### Table of interlayer binding energy, layer spacing and mean nearest-neighbour distance, sheets that contain antimony

Calculated values of interlayer binding energy, layer spacing and mean nearest-neighbour distance for 6 sheets that contain antimony follow. Method: PET-OMat-S+D3(BJ). Program: UPET 0.3.1.

```json
[
  {"crystal": "NbSbC2", "form": "turned 180°, Sb over Nb", "binding energy of the two layers (J/m²)": 1.1002, "layer spacing (Å)": 6.058, "mean nearest-neighbour distance (Å)": 2.11},
  {"crystal": "Sb2Se3", "form": "turned 180°, Se over a deeper Se", "binding energy of the two layers (J/m²)": 0.3558, "layer spacing (Å)": 9.563, "mean nearest-neighbour distance (Å)": 2.83},
  {"crystal": "BiSbTeSe2", "form": "parallel, Se over Te", "binding energy of the two layers (J/m²)": 0.3576, "layer spacing (Å)": 9.657, "mean nearest-neighbour distance (Å)": 2.90},
  {"crystal": "InSbTeSe2", "form": "turned 180°, Te over Se", "binding energy of the two layers (J/m²)": 0.2446, "layer spacing (Å)": 10.362, "mean nearest-neighbour distance (Å)": 2.84},
  {"crystal": "BiSbSe3", "form": "turned 180°, Se over Se", "binding energy of the two layers (J/m²)": 0.1837, "layer spacing (Å)": 10.454, "mean nearest-neighbour distance (Å)": 2.86},
  {"crystal": "Sb2Te2Se", "form": "turned 180°, Se over Te", "binding energy of the two layers (J/m²)": 0.2080, "layer spacing (Å)": 10.781, "mean nearest-neighbour distance (Å)": 2.95}
]
```

Where the layer spacing is larger, the interlayer binding energy is usually lower. One case against the trend: for BiSbTeSe2 the layer spacing is 9.657 Å and the interlayer binding energy is 0.3576 J/m², for Sb2Se3 the layer spacing is 9.563 Å and the interlayer binding energy is 0.3558 J/m². The larger layer spacing here comes with the higher interlayer binding energy.